Calculated values of band gap and effective electron mass are given below for 10 crystals of space group R3. All were obtained with PBEsol using VASP. Prior to these calculations, all structures were relaxed using PBE.

\begin{tabular}{lrr}
\hline
crystal & band gap (eV) & electron mass (mₑ) \\
\hline
GaIn2BiO6 & 1.96 & 1.04 \\
In3BiO6 & 1.69 & 0.86 \\
Al2GeSnO6 & 1.03 & 0.66 \\
LuSc3Al2Ga2O12 & 4.27 & 0.49 \\
Y3AlO6 & 4.49 & 0.49 \\
LuY3O6 & 4.29 & 0.45 \\
ZnCdSi2O6 & 2.70 & 0.32 \\
Ca2MgZn3O6 & 1.62 & 0.25 \\
AlGaIn2O6 & 1.91 & 0.21 \\
Zn2GeSnO6 & 1.13 & 0.18 \\
\hline
\end{tabular}

No systematic connection is found between the band gap and the effective electron mass of the crystals listed. When the 3 crystals that contain zinc are taken separately, their mean effective electron mass is 0.25 mₑ, against 0.60 mₑ for all others.